Table of minimum direct gaps for crystals that contain strontium

The table lists the minimum direct gaps of 12 crystals that contain strontium, calculated with PBE in Quantum ESPRESSO. All structures used here had previously been relaxed with PBEsol. The mean atomic mass is not a result of the calculations but follows from the formula.

| crystal | mean atomic mass (u) | minimum direct gap (eV) |
|---|---|---|
| SrTiO3 (Imma) | 36.70 | 2.00 |
| SrTi2SnO6 (P4/mmm) | 39.81 | 1.67 |
| BaSr2Ti3O9 (P4/mmm) | 40.01 | 2.16 |
| SrHfAl2O6 (R32) | 41.61 | 3.93 |
| BaSrTi2O6 (Cm) | 41.67 | 2.39 |
| Sr2GaSbO6 (P4/mbm) | 46.27 | 0.92 |
| Sr2HfTiO6 (P4/mmm) | 49.76 | 2.17 |
| BaSrZr2O6 (Fm-3m) | 50.34 | 3.30 |
| Sr2ScBiO6 (C2/c) | 52.52 | 2.02 |
| Sr2HfSnO6 (I4/m) | 56.84 | 4.29 |
| Sr2NbBiO6 (Pmm2) | 57.31 | 2.13 |
| Ba3SrTaNbS9 (P3m1) | 70.80 | 0.54 |

In this table, the mean atomic mass and the minimum direct gap show no clear connection. The 3 crystals that contain hafnium have a mean minimum direct gap of 3.46 eV, the others one of 1.90 eV.